Here we turn to 15 films with (11-20) faces. Their work function and density of states near the Fermi level, as calculated with PBE in SIESTA, are listed in the table that follows. Before these calculations were made, the crystal structures had been relaxed with a different method, PBEsol.

```
crystal            crystal structure    film  work function (eV)  DOS within 0.2 eV of the Fermi level (states/eV per atom)
La2CCl(11-20)                   R-3m   3.8 Å                0.70                                                       1.01
Sc4CdPb(11-20)                 P-6m2   5.0 Å                2.83                                                       1.85
Li3GaIn(11-20)                   R3m   6.8 Å                3.53                                                       0.43
CdNiHg2Pb2(11-20)               R-3m   4.6 Å                3.65                                                       0.49
TaSiC2(11-20)                 P6_3mc   8.0 Å                3.66                                                       0.32
Ti(11-20)                     P6/mmm  11.3 Å                3.77                                                       1.38
TiWPC(11-20)                     R3m   9.4 Å                4.04                                                       0.63
Al3Cu4(11-20)                   R-3m   4.0 Å                4.13                                                       0.36
CoRh(11-20)                  WC type   9.2 Å                4.14                                                       1.26
CoAg(11-20)                  WC type   4.0 Å                4.15                                                       0.99
Mn2NiAuSb2(11-20)                R3m   8.6 Å                4.21                                                       0.38
NiPdBi2(11-20)                 P-3m1   6.3 Å                4.22                                                       0.84
Nb2Al(11-20)                P6_3/mmc   9.3 Å                4.29                                                       1.01
VSiC2(11-20)                     R3m   9.3 Å                4.29                                                       0.43
NiSe(11-20)                      R3m   4.9 Å                4.70                                                       0.76
```

- The work function is largest for NiSe(11-20), where it reaches 4.70 eV, and smallest for La2CCl(11-20), where it comes to 0.70 eV.
- In this table, the work function and the density of states near the Fermi level show no clear relation to each other.
- Compare Al3Cu4(11-20) with CoRh(11-20): their work function is almost the same, 4.13 eV against 4.14 eV, while their density of states near the Fermi level stands well apart, 0.36 states/eV per atom against 1.26 states/eV per atom.